## Calculated formation energy and volume per atom of crystals that contain antimony

For 11 crystals that contain antimony, the formation energy and volume per atom were calculated with VASP at the r2SCAN level and are given in the table.

<table>
<tr><th>crystal</th><th>formation energy (eV/atom)</th><th>volume per atom (Å³)</th></tr>
<tr><td>HgSb2O6 (P-31m)</td><td>−1.345</td><td>13.325</td></tr>
<tr><td>Th5Sb3 (P6_3/mcm)</td><td>−0.787</td><td>30.814</td></tr>
<tr><td>Al3SbAsP (C222_1)</td><td>−0.496</td><td>24.051</td></tr>
<tr><td>Al2In5Sb2P5 (R3m)</td><td>−0.341</td><td>26.659</td></tr>
<tr><td>Al3InSb4 (P-43m)</td><td>−0.247</td><td>30.846</td></tr>
<tr><td>TaNb5Sb6 (Cm)</td><td>−0.190</td><td>21.254</td></tr>
<tr><td>AlSb2AsP2 (P3m1)</td><td>−0.065</td><td>30.186</td></tr>
<tr><td>CuSbS2 (R3m)</td><td>−0.053</td><td>21.802</td></tr>
<tr><td>Ag12Sn3Sb (Fmm2)</td><td>0.022</td><td>18.992</td></tr>
<tr><td>Be3InSb2P (P-6m2)</td><td>0.050</td><td>19.846</td></tr>
<tr><td>GaSb (I-4m2)</td><td>0.067</td><td>23.408</td></tr>
</table>

Comparing the formation energy with the volume per atom for these crystals gives no clear relation. Of all crystals in the table, Al3InSb4 has the largest volume per atom, at 30.846 Å³. HgSb2O6 has the smallest, at 13.325 Å³. The 4 crystals that contain aluminium have a mean volume per atom of 27.935 Å³. For the others, the mean is 21.349 Å³.